## Table of mean nearest-neighbour distance and formation energy for crystals of space group P-6m2 that contain nitrogen

The table lists the mean nearest-neighbour distance and formation energy of 10 crystals of space group P-6m2 that contain nitrogen, calculated with PET-OMat-S+D3(BJ) in UPET. The mean atomic mass follows from the chemical formula alone.

| crystal | mean atomic mass (u) | mean nearest-neighbour distance (Å) | formation energy (eV/atom) |
|---|---|---|---|
| AlB5N6 | 13.8 | 1.526 | −0.803 |
| B6PN5 | 13.8 | 1.532 | −0.553 |
| AlB3N4 | 14.4 | 1.562 | −0.645 |
| Al6PN5 | 21.9 | 1.904 | −0.325 |
| Al4PN3 | 22.6 | 1.953 | −0.128 |
| Al2B2AsPN2 | 26.2 | 1.848 | −0.310 |
| AlGa5N6 | 38.3 | 1.840 | −0.292 |
| GaBAsN | 42.4 | 1.900 | 0.191 |
| Ga6PN5 | 43.3 | 1.939 | 0.199 |
| Ga4PN3 | 44.0 | 1.980 | 0.306 |

The highest formation energy in the table belongs to Ga4PN3, at 0.306 eV/atom, and the lowest to AlB5N6, at −0.803 eV/atom. In general, the mean atomic mass is higher where the formation energy is higher. The tendency does not hold for B6PN5 and AlB3N4. Although B6PN5 has a higher formation energy, −0.553 eV/atom against −0.645 eV/atom, its mean atomic mass of 13.8 u is lower than the 14.4 u of AlB3N4.